## Density, minimum optical phonon frequency and maximum zone-centre phonon frequency without LO shift for crystals that contain nitrogen

The table below lists the density, minimum optical phonon frequency and maximum zone-centre phonon frequency without LO shift of 17 crystals that contain nitrogen, all calculated with SevenNet-l3i5 in SevenNet.

```
crystal      structure  density (g/cm³)  min. optical phonon at Γ (cm⁻¹)  max. phonon at Γ, no LO shift (cm⁻¹)
EuSiN2            P3m1              6.1                              109                                   926
ZrAlN2           P-3m1              5.6                             −117                                   685
YSc4AlN6          C2/m              4.5                              −68                                   677
YAl2InN4          P2/m              5.9                              112                                   672
Na3Al3Ga2N6        P-6              3.6                             −297                                   661
TaRuCN          P6_3mc             10.7                              −53                                   626
Zr2HfAlN4         Pmm2              8.1                             −227                                   621
ZnSnN2             R3m              6.2                               90                                   609
AlGa2SbN4        P-42m              5.5                              126                                   607
AlIn5N6             Cm              6.3                               87                                   605
Ga2InSbN4        P-42m              6.3                              111                                   586
TiMo4N5           R-3m              8.2                             −123                                   570
GaIn2AsN4          I-4              6.2                               57                                   561
Y6AlN7            C2/m              5.5                             −310                                   559
VW4N5             I4/m             14.1                               28                                   542
GaIn4As4N         I4mm              6.4                             −212                                   515
ZrCr2N3           Immm              6.5                              −49                                   512
```

If we sort the crystals by maximum zone-centre phonon frequency without LO shift, the minimum optical phonon frequency goes up and down without a clear pattern. Of the crystals in the table, AlGa2SbN4 has the highest minimum optical phonon frequency, 126 cm⁻¹, and Y6AlN7 the lowest, −310 cm⁻¹. Zr2HfAlN4 and ZnSnN2 have nearly the same maximum zone-centre phonon frequency without LO shift (621 cm⁻¹ and 609 cm⁻¹), but clearly different minimum optical phonon frequencies (−227 cm⁻¹ and 90 cm⁻¹).

The table reports imaginary phonon frequencies as negative numbers. When such a negative frequency appears, we conclude that the structure, as set up here, is not stable.